## Calculated density, effective hole mass and mean nearest-neighbour distance of crystals of space group P-6m2

We report the density, effective hole mass and mean nearest-neighbour distance of 7 crystals of space group P-6m2. The values were obtained from rev-vdW-DF2 calculations in CP2K 2026.2. The mean atomic mass in the table is not a result of the calculations. It follows directly from the chemical formula.

\begin{tabular}{lrrrr}
\hline
crystal & density (g/cm³) & mean atomic mass (u) & hole mass (mₑ) & mean nearest-neighbour distance (Å) \\
\hline
Al2SeS & 2.9 & 41.25 & 0.492 & 2.4000 \\
SiSnC2 & 4.0 & 42.70 & 0.589 & 1.9533 \\
WSeS & 8.4 & 98.29 & 0.748 & 2.4848 \\
WMoSe2S2 & 7.2 & 83.64 & 0.792 & 2.4848 \\
WMoSe4 & 7.9 & 99.28 & 0.929 & 2.5509 \\
Ga2PCl & 2.9 & 51.47 & 1.117 & 2.4870 \\
In2PCl & 3.6 & 74.02 & 1.340 & 2.6806 \\
\hline
\end{tabular}

Of all crystals listed, In2PCl has the largest mean nearest-neighbour distance (2.6806 Å), while SiSnC2 has the smallest mean nearest-neighbour distance (1.9533 Å). A larger effective hole mass generally goes with a larger mean nearest-neighbour distance, although not in every case. A departure from this pattern appears for SiSnC2 and Al2SeS. The effective hole mass is larger for SiSnC2 (0.589 mₑ) than for Al2SeS (0.492 mₑ), yet the mean nearest-neighbour distance is smaller for SiSnC2 (1.9533 Å) than for Al2SeS (2.4000 Å).